For 9 tin vacancies, I calculated the defect formation energy and outward shift of the neighbours with r2SCAN, using the unnamed code. The values are collected below.

<table>
<tr><th>crystal</th><th>crystal structure</th><th>defect</th><th>defect formation energy (eV)</th><th>mean outward shift of neighbours (Å)</th></tr>
<tr><td>Ge2SnN4</td><td>P2_1/m</td><td>Sn vacancy, cell of 27 atoms</td><td>7.7</td><td>0.016</td></tr>
<tr><td>MgSnO2</td><td>P2_1/m</td><td>Sn vacancy, cell of 31 atoms</td><td>3.8</td><td>0.207</td></tr>
<tr><td>SiGeSn2</td><td>P3m1</td><td>Sn vacancy (site 3 of 4), cell of 31 atoms</td><td>3.0</td><td>−0.249</td></tr>
<tr><td>Ge7Sn</td><td>Amm2</td><td>Sn vacancy, cell of 31 atoms</td><td>2.4</td><td>−0.336</td></tr>
<tr><td>Si5GeSn2</td><td>Cm</td><td>Sn vacancy (next to 1 Ge, 2 Si and 1 Sn), cell of 31 atoms</td><td>2.3</td><td>−0.478</td></tr>
<tr><td>NiCuPd4Sn2</td><td>Pmmm</td><td>Sn vacancy, cell of 31 atoms</td><td>2.2</td><td>−0.037</td></tr>
<tr><td>SiSn</td><td>Imm2</td><td>Sn vacancy (site 3 of 3), cell of 29 atoms</td><td>2.2</td><td>−0.386</td></tr>
<tr><td>FeCu2SnSe4</td><td>I-42m</td><td>Sn vacancy, cell of 31 atoms</td><td>2.1</td><td>−0.072</td></tr>
<tr><td>Sn4As3</td><td>R-3m</td><td>Sn vacancy (3-fold site), cell of 27 atoms</td><td>0.8</td><td>0.108</td></tr>
</table>

The largest outward shift of the neighbours in the table belongs to the Sn vacancy in MgSnO2 (0.207 Å), and the smallest to the Sn vacancy in Si5GeSn2 (−0.478 Å). In this set of crystals, the defect formation energy and the outward shift of the neighbours do not appear to be related in any clear way. Of the crystals listed, 3 contain silicon. Their mean outward shift of the neighbours is −0.371 Å, while the others have a mean of −0.019 Å.

Only neutral defects are considered here, and the energies assume exchange of atoms with the pure elements.